The following 18 crystals of space group R3 that contain tin are listed with their band gaps, as calculated with PBE in the program GPAW 26.7.0. The crystal structures had been relaxed with PBEsol before these calculations. The mean atomic mass requires no calculation beyond the formula, so it is not a computed result.

```
crystal,band gap (eV),mean atomic mass (u)
Sc2SnPbO6,2.32,51
Zn2SiSnO6,2.41,37
Hf3Nb3SnSb,0.00,132
Mg2SiSnO6,3.62,29
ZnCdSn2O6,1.31,51
Zr3Nb3SnSb,0.00,99
Si7Sn,0.00,39
TiCu2SnO6,0.00,39
Si5SnC6,2.36,28
Si2SnPbS6,1.13,57
MgCdSn2O6,1.74,47
TiCd2SnO6,2.24,49
Mg2TiSnO6,3.22,31
GaHgSn2O6,0.00,60
Fe3RuSn4,0.00,93
MgZnGeSnO6,2.41,38
ZnGeSn2O6,1.03,47
HfCd2SnO6,1.99,62
```

On the whole, the crystals whose mean atomic mass is higher are those whose band gap is smaller. The trend does not hold everywhere. Compared with Si7Sn, HfCd2SnO6 has a higher mean atomic mass (62 u against 39 u), but its band gap is larger (1.99 eV against 0.00 eV).

The same holds for Sc2SnPbO6 and TiCu2SnO6: although Sc2SnPbO6 has a higher mean atomic mass, 51 u compared with 39 u, its band gap (2.32 eV) is larger than that of TiCu2SnO6 (0.00 eV). Of the crystals listed, 4 contain magnesium. Their mean band gap is 2.75 eV, while that of the others is 1.06 eV.